Calculated values of maximum shift of a host atom, outward shift of the neighbours and defect formation energy are tabulated for 15 point defects in crystals that contain silicon. The method is PBEsol and the unnamed program.

| crystal | crystal structure | defect | max. shift of a host atom (Å) | mean outward shift of neighbours (Å) | defect formation energy (eV) |
|---|---|---|---|---|---|
| Si2Te | – | Si vacancy (next to 4 Si), sheet, cell of 23 atoms | 1.2 | -0.44 | 1.92 |
| Co2SiGe | P2_1 | Co vacancy (next to 6 Co, 3 Ge and 4 Si), cell of 31 atoms | 0.1 | -0.03 | 1.26 |
| HfTi7Si8 | Pm | Ti vacancy (site 1 of 7), cell of 31 atoms | 0.1 | -0.07 | 3.59 |
| Si15Ge | Cm | Si vacancy (site 8 of 15), cell of 47 atoms | 0.6 | -0.22 | 2.75 |
| TiPtSi | Pnma | Pt-on-Si antisite, cell of 24 atoms | 0.2 | 0.03 | 2.12 |
| ZrHf3Ti4Si8 | Pm | Ti vacancy (site 1 of 4), cell of 31 atoms | 0.1 | -0.07 | 3.52 |
| Ti3MoSi4 | Pmmm | Ti vacancy (site 3 of 3), −1.5% biaxial strain in the (010) plane, cell of 31 atoms | 0.2 | -0.07 | 2.01 |
| TiPtSi2 | Pm | Pt-on-Ti antisite (site 2 of 4), cell of 32 atoms | 0.1 | 0.00 | -0.82 |
| TiWSiGe | Pmm2 | Ge-on-W antisite, cell of 32 atoms | 0.1 | 0.02 | 0.82 |
| Si2Ge3Sn | Cm | Ge-on-Si antisite (site 3 of 4), cell of 36 atoms | 0.0 | 0.04 | -0.03 |
| RuWSi | P-62m | Si vacancy (9-fold site), cell of 26 atoms | 0.4 | -0.15 | 3.15 |
| Si3GeO8 | Cmmm | Si vacancy (site 2 of 2), cell of 23 atoms | 0.1 | 0.10 | 14.23 |
| TiPd5Si | P4/mmm | Pd-on-Ti antisite, cell of 28 atoms | 0.0 | 0.02 | 2.29 |
| SiO2 | Ima2 | O vacancy (site 3 of 3), cell of 47 atoms | 0.4 | -0.35 | 5.28 |
| PtSi | Pnma | Si-on-Pt antisite, cell of 32 atoms | 0.2 | 0.02 | 4.54 |

Crystals with a larger maximum shift of a host atom mostly have a smaller outward shift of the neighbours. The tendency does not hold for the Pt-on-Si antisite in TiPtSi and the Co vacancy in Co2SiGe. Although the Pt-on-Si antisite in TiPtSi has the larger maximum shift of a host atom of the two (0.2 Å, 0.1 Å), its outward shift of the neighbours of 0.03 Å is larger than the -0.03 Å of the Co vacancy in Co2SiGe. The extremes of outward shift of the neighbours are the Si vacancy in Si3GeO8 with 0.10 Å and the Si vacancy in Si2Te with -0.44 Å.

All defects are taken as neutral, with energies referred to the pure elements for the atoms exchanged.